For each of 10 films that contain indium, we calculated the band gap and mean nearest-neighbour distance with PBEsol, using the unnamed plane-wave code, and the results are collected in the table below.

| crystal | crystal structure | film | band gap (eV) | mean nearest-neighbour distance (Å) |
|---|---|---|---|---|
| GaIn3AsN3(11-20) | P3m1 | 8.9 Å | 0.0 | 2.128 |
| InBSbN(11-20) | R3m | 9.0 Å | 0.0 | 1.836 |
| ScIn2Cu3O6(010) | C2/m | 4.9 Å | 0.8 | 1.868 |
| GaInS2(100) | Pmn2_1 | 9.4 Å | 1.3 | 2.331 |
| AlGa2In2As5(11-20) | R3m | 8.2 Å | 1.0 | 2.476 |
| In2CuAgS4(100) | I-4 | 11.2 Å | 1.0 | 2.320 |
| AlIn2Cu3O6(010) | C2/m | 4.7 Å | 0.3 | 1.864 |
| In5Ag2(001) | C2/m | 7.1 Å | 0.0 | 2.922 |
| In2CuAu3(110) | P4mm | 5.0 Å | 0.0 | 2.763 |
| YInN2(110) | P4/mmm | 4.8 Å | 0.0 | 2.268 |

The mean nearest-neighbour distance is largest for In5Ag2(001) (2.922 Å) and smallest for InBSbN(11-20) (1.836 Å). We looked for a connection between band gap and mean nearest-neighbour distance in these data but found none that is clear.